Calculated change in volume per atom and maximum gap near the Fermi level of bismuth-doped crystals

The table below lists the change in volume per atom and maximum gap near the Fermi level of 9 bismuth-doped crystals, all calculated with r2SCAN+rVV10 in the unnamed code.

| crystal | crystal structure | defect | change in volume (%) | max. gap near the Fermi level (eV) |
|---|---|---|---|---|
| SrSc2O4 | Cmcm | Bi-doped, cell of 42 atoms | 2.5 | 2.449 |
| SiN2 | Pa-3 | Bi-doped, cell of 48 atoms | 4.8 | 2.066 |
| LaAlO3 | R-3c | Bi-doped, cell of 40 atoms | 7.2 | 3.243 |
| Li2TiF6 | P4_2/mnm | Bi-doped, cell of 36 atoms | 4.4 | 1.996 |
| Zn3Al2Se6 | R3 | Bi-doped, cell of 44 atoms | 1.5 | 1.641 |
| Ga2SnI6 | R3 | Bi-doped, cell of 36 atoms | 0.0 | 1.813 |
| Al2AsP | Pm | Bi-doped, cell of 48 atoms | 1.4 | 1.344 |
| CdSe | wurtzite | Bi-doped, cell of 36 atoms | 1.9 | 1.252 |
| Si | Cmcm | Bi-doped, cell of 60 atoms | 1.1 | 0.414 |

If we order the crystals by maximum gap near the Fermi level, the change in volume per atom mostly increases along the list, so a larger maximum gap near the Fermi level tends to come with a larger change in volume per atom. One exception is Bi-doped Ga2SnI6 compared with Bi-doped CdSe. Its maximum gap near the Fermi level of 1.813 eV exceeds the 1.252 eV of Bi-doped CdSe, while its change in volume per atom of 0.0 % is smaller than the 1.9 % of Bi-doped CdSe.